For 11 crystals that contain oxygen we calculated the band gap and formation energy with PBE+D3(BJ) in GPAW 26.7.0. The values are set out in the following table. Mean atomic masses are taken from the formulae rather than from the calculations.

| crystal | structure | band gap (eV) | mean atomic mass (u) | formation energy (eV/atom) |
|---|---|---|---|---|
| CdCu2SnO4 | P-3m1 | 0.00 | 52.8 | -0.71 |
| AlAuSeO | Pmm2 | 0.00 | 79.7 | -0.80 |
| Bi2BrClO2 | P2_1/m | 2.30 | 94.2 | -1.34 |
| SnO2 | P6_3mc | 1.67 | 50.2 | -1.57 |
| MgZn2CdO4 | Amm2 | 0.76 | 41.4 | -1.59 |
| MgSn5O6 | Cm | 0.73 | 59.5 | -1.50 |
| Be4TeO7 | F-43m | 1.53 | 23.0 | -2.17 |
| VOF3 | Pnc2 | 2.16 | 24.8 | -2.44 |
| BiIO | P4/nmm | 1.60 | 117.3 | -1.18 |
| In2CdSnO6 | P-6m2 | 0.00 | 55.7 | -1.34 |
| Nb2O5 | Pbam | 2.62 | 38.0 | -2.59 |

Of the crystals listed, CdCu2SnO4 has the highest formation energy (-0.71 eV/atom) and Nb2O5 the lowest (-2.59 eV/atom). On the whole, crystals with a higher formation energy also have a higher mean atomic mass. Compare CdCu2SnO4 with Bi2BrClO2: formation energy -0.71 eV/atom against -1.34 eV/atom, mean atomic mass 52.8 u against 94.2 u. Here the higher formation energy comes with a lower mean atomic mass, contrary to the tendency.